**Summary of density and volume per atom across crystals of space group Imm2**

For 13 crystals of space group Imm2, the table lists density and volume per atom. These are calculated values, obtained with PBE in VASP. I worked out the mean atomic mass from each formula, so it isn't a product of the calculations.

| crystal | mean atomic mass (u) | density (g/cm³) | volume per atom (Å³) |
|---|---|---|---|
| BeH2 | 3.68 | 0.954 | 6.40 |
| SiO2 | 20.03 | 2.004 | 16.59 |
| MgSi4N2 | 23.52 | 2.597 | 15.04 |
| B3As2N | 32.71 | 4.947 | 10.98 |
| Na3LaO3 | 36.55 | 3.488 | 17.40 |
| ZnGe2N4 | 38.10 | 5.458 | 11.59 |
| AlGa2P3 | 43.23 | 3.439 | 20.87 |
| Ga3P2N | 47.52 | 4.527 | 17.43 |
| SnO2 | 50.24 | 7.330 | 11.38 |
| B3Sb2As | 58.48 | 5.763 | 16.85 |
| GaAs | 72.32 | 6.201 | 19.37 |
| Ga3SbAs2 | 80.13 | 5.165 | 25.76 |
| AlIn2As3 | 80.23 | 4.861 | 27.41 |

Broadly, the higher the density, the higher the mean atomic mass, though the rule is not strict. The trend breaks down for SnO2 and AlIn2As3. Although SnO2 has the higher density of the two (7.330 g/cm³ and 4.861 g/cm³), its mean atomic mass is lower than that of AlIn2As3 (50.24 u and 80.23 u). AlIn2As3 has heavier atoms than SnO2 and yet is less dense. That is entirely down to the space they occupy, a volume per atom of 27.41 Å³ against 11.38 Å³. If you take the 5 crystals that contain arsenic, their mean density comes to 5.387 g/cm³, against 3.725 g/cm³ for the remainder.